What we had here were 18 crystals of space group P4/nmm, and for each of them we calculated the density, transverse speed of sound and elastic constant C12 with PET-OMAD-S, using UPET.

\begin{tabular}{lrrr}
\hline
crystal & density (g/cm³) & transverse speed of sound (km/s) & C12 (GPa) \\
\hline
ScInN2 & 6.566 & 4.1 & 72.7 \\
CaMgSi & 2.254 & 4.1 & 9.7 \\
WO3 & 6.918 & 3.7 & 194.9 \\
TaNbC2 & 11.256 & 3.6 & 262.9 \\
HfTaC2 & 13.818 & 3.5 & 221.8 \\
GaInN2 & 7.916 & 3.3 & 54.3 \\
VWN & 12.672 & 3.3 & 345.0 \\
SrMgSi & 3.092 & 3.2 & 10.8 \\
YCuAs2 & 6.934 & 2.5 & 62.9 \\
TaSiBi & 12.044 & 2.4 & 103.4 \\
TaMo & 14.018 & 2.2 & 157.3 \\
CuW & 14.817 & 2.2 & 223.0 \\
KMgSb & 3.299 & 2.1 & 9.3 \\
NaLiTe & 3.568 & 2.0 & 7.8 \\
SrIF & 4.923 & 1.7 & 11.0 \\
KCdSb & 4.882 & 1.6 & 10.4 \\
NaAgTe & 5.746 & 1.4 & 7.8 \\
BaIn2 & 6.123 & 1.4 & 13.9 \\
\hline
\end{tabular}

As a tendency rather than a strict rule, the crystals with the higher elastic constants C12 also had the higher densities. An exception we marked was SrMgSi. Its elastic constant C12 of 10.8 GPa was higher than the 7.8 GPa of NaAgTe, but its density of 3.092 g/cm³ came out lower than the 5.746 g/cm³ of NaAgTe. When we split the table, the 3 crystals that contain tungsten averaged an elastic constant C12 of 254.3 GPa and the rest one of 67.7 GPa.